# Calculated band gaps of crystals that contain indium

The entries of the following table give the band gaps of 12 crystals that contain indium, as computed with r2SCAN in GPAW. Before these calculations, the structures were relaxed with a different method, PBEsol. The mean atomic mass given in the table is not a calculated result but follows directly from the chemical formula.

| crystal | mean atomic mass (u) | band gap (eV) |
|---|---|---|
| In4SbP3 (I-42m) | 84.2 | 0.7 |
| TaInC2 (P6_3mc) | 79.9 | 0.9 |
| Al2Ga5InN8 (I-4m2) | 39.3 | 2.3 |
| HfInCu2 (Heusler) | 105.1 | 0.0 |
| GaIn3P4 (R3m) | 67.3 | 0.9 |
| Y2GaInO6 (R3) | 45.8 | 3.5 |
| AlInAs2 (R3m) | 72.9 | 1.1 |
| AlIn2AsN2 (P3m1) | 59.9 | 0.0 |
| GaInAs2 (P-4m2) | 83.6 | 0.3 |
| Ga3InAs2P2 (Cm) | 67.0 | 1.3 |
| Al4GaInP6 (Cm) | 39.9 | 1.9 |
| Cs2InAgBr3Cl3 (Fmm2) | 83.5 | 0.9 |

On the whole, the mean atomic mass runs against the band gap, with crystals of larger band gap mostly showing a lower mean atomic mass. Comparing Cs2InAgBr3Cl3 with AlIn2AsN2 shows a departure from the tendency: Cs2InAgBr3Cl3 has the larger band gap (0.9 eV versus 0.0 eV) but the higher mean atomic mass (83.5 u versus 59.9 u). For the 6 crystals that contain gallium, the band gap averages 1.7 eV. The remaining entries average 0.6 eV.